**The density, mean nearest-neighbour distance and Poisson's ratio of crystals of space group Pmm2**

Using MACE and MACE-MPA-0, I worked out the density, mean nearest-neighbour distance and Poisson's ratio of 14 crystals of space group Pmm2. The results are gathered in the table. Keep in mind that calculations of this sort leave open whether all of these crystals can be made, and some exist only on paper.

```
crystal      density (g/cm³)  mean nearest-neighbour distance (Å)  Poisson's ratio
HfTiNb2N4               9.10                                2.188             0.27
NaLaTi2O6               4.90                                2.071             0.29
In3Ag3Sb2               7.12                                2.839             0.39
MnFe2Ni6Pt3            12.11                                2.557             0.30
ZrPtSiGe                9.34                                2.608             0.31
BaZr2SnO6               5.78                                2.188             0.30
Fe2Ni4PdPt             10.78                                2.548             0.30
Ni3Ir                  12.78                                2.547             0.32
TiNbV2Si8               4.72                                2.478             0.23
TaNbCN                 10.96                                2.246             0.33
TaNbP2                  8.99                                2.511             0.25
Al3Ga3As5N              4.41                                2.375             0.32
ZnHgSeS                 6.21                                2.472             0.34
Ti2Al3Ni                4.36                                2.699             0.28
```

Knowing the Poisson's ratio of a crystal in this table does not help much in guessing its mean nearest-neighbour distance. In3Ag3Sb2 has the largest mean nearest-neighbour distance here (2.839 Å), while NaLaTi2O6 sits at the other end with 2.071 Å.